Table of maximum gap near the Fermi level and defect formation energy: selenium vacancies in crystals that contain sulfur

Using GPAW, the maximum gap near the Fermi level and defect formation energy of 9 selenium vacancies in crystals that contain sulfur were calculated with r2SCAN. The results are set out in the table below.

```json
[
  {"crystal": "Sn4Se3S5", "crystal structure": "R3m", "defect": "Se vacancy, cell of 23 atoms", "max. gap near the Fermi level (eV)": 0.230, "defect formation energy (eV)": 1.70},
  {"crystal": "Pt2SnSe3S3", "crystal structure": "–", "defect": "Se vacancy (site 3 of 3), sheet, cell of 26 atoms", "max. gap near the Fermi level (eV)": 0.436, "defect formation energy (eV)": 2.05},
  {"crystal": "Cd4Hg2Se3S3", "crystal structure": "Cm", "defect": "Se vacancy (next to 3 Cd and 1 Hg), cell of 23 atoms", "max. gap near the Fermi level (eV)": 1.333, "defect formation energy (eV)": 2.21},
  {"crystal": "WSeS", "crystal structure": "–", "defect": "Se vacancy, sheet, cell of 35 atoms", "max. gap near the Fermi level (eV)": 1.303, "defect formation energy (eV)": 2.61},
  {"crystal": "ZnCd3Se2S2", "crystal structure": "P3m1", "defect": "Se vacancy (next to 4 Cd), cell of 31 atoms", "max. gap near the Fermi level (eV)": 1.449, "defect formation energy (eV)": 2.83},
  {"crystal": "ZnCd2Se2S", "crystal structure": "I-4m2", "defect": "Se vacancy, cell of 29 atoms", "max. gap near the Fermi level (eV)": 1.625, "defect formation energy (eV)": 2.94},
  {"crystal": "Cd6Se5S", "crystal structure": "Cm", "defect": "Se vacancy (site 5 of 5), cell of 23 atoms", "max. gap near the Fermi level (eV)": 1.447, "defect formation energy (eV)": 3.06},
  {"crystal": "Cd3Se2S", "crystal structure": "P3m1", "defect": "Se vacancy (site 1 of 4), cell of 35 atoms", "max. gap near the Fermi level (eV)": 1.335, "defect formation energy (eV)": 3.12},
  {"crystal": "Mg2SeS", "crystal structure": "Cm", "defect": "Se vacancy (site 2 of 3), cell of 35 atoms", "max. gap near the Fermi level (eV)": 2.267, "defect formation energy (eV)": 4.38}
]
```

On the whole, the defect formation energy is higher where the maximum gap near the Fermi level is larger, though the tendency is not without exceptions. An exception is the Se vacancy in ZnCd3Se2S2: its maximum gap near the Fermi level is larger than that of the Se vacancy in Cd3Se2S (1.449 eV against 1.335 eV), yet its defect formation energy is lower (2.83 eV against 3.12 eV). Defect energies here refer to neutral defects, where atoms are exchanged with the pure elements.